# A table of Young's modulus and Debye temperature for crystals that contain oxygen

This table gives calculated values of Young's modulus and Debye temperature for 11 crystals that contain oxygen. The calculations were done with PBE in the unnamed code.

```
crystal,Young's modulus (GPa),elastic Debye temperature (K)
Sc4SeS2O3 (C2),113.4,443.63
TiSi3O8 (P2/m),414.0,1023.87
LuScAlBiO6 (R3),175.3,434.26
Si2GeO6 (C2),81.6,470.14
MgZnSnO4 (Imma),149.4,470.02
Si2N2O (Cmc2_1),227.5,838.69
BaSrHfTiO6 (Pmm2),204.8,486.22
ScGa3O6 (R3),205.9,572.17
LaClO (P4/nmm),83.4,302.45
Ba2SrTi3O9 (P-3m1),262.6,612.78
GeO2 (P4_2/mnm),306.6,703.43
```

Broadly speaking, where the Young's modulus is higher, the Debye temperature is higher as well. Compare LuScAlBiO6 with Si2GeO6. Although LuScAlBiO6 has the higher Young's modulus of the two (175.3 GPa and 81.6 GPa), its Debye temperature of 434.26 K is lower than the 470.14 K of Si2GeO6. Averaged over the 3 crystals that contain titanium, the Young's modulus is 293.8 GPa, compared with 167.9 GPa for the remaining crystals. The Young's modulus ranges from 81.6 GPa for Si2GeO6 up to 414.0 GPa for TiSi3O8.